## The volume per atom, density and band gap of crystals of space group R3 that contain sulfur

For 6 crystals of space group R3 that contain sulfur, the volume per atom, density and band gap were calculated with PBE in the unnamed plane-wave code. The values are collected in the following table. The mean atomic mass follows from the chemical formula, so it does not depend on the calculations. The band gaps from PBE usually underestimate the measured ones. Densities calculated with PBE usually come out slightly low, because the volumes are slightly larger than measured.

| crystal | volume per atom (Å³) | density (g/cm³) | band gap (eV) | mean atomic mass (u) |
|---|---|---|---|---|
| Mg2ZrVS6 | 19.972 | 3.2 | 0.000 | 38.31 |
| Na2Ta2S3O3 | 16.752 | 5.5 | 1.182 | 55.21 |
| Zr4TeS3O4 | 16.558 | 5.5 | 1.930 | 54.39 |
| Y3Au3SeS5 | 25.169 | 6.0 | 0.000 | 91.41 |
| Li2TaNbS6 | 19.517 | 4.1 | 0.856 | 48.01 |
| Mg2ZrTiS6 | 20.371 | 3.1 | 1.097 | 38.01 |

Crystals with a larger volume per atom tend to have a smaller band gap. The comparison of Mg2ZrTiS6 with Mg2ZrVS6 departs from the trend: the volume per atom is 20.371 Å³ for Mg2ZrTiS6 and 19.972 Å³ for Mg2ZrVS6, but the band gap is 1.097 eV and 0.000 eV, so Mg2ZrTiS6 has the larger value.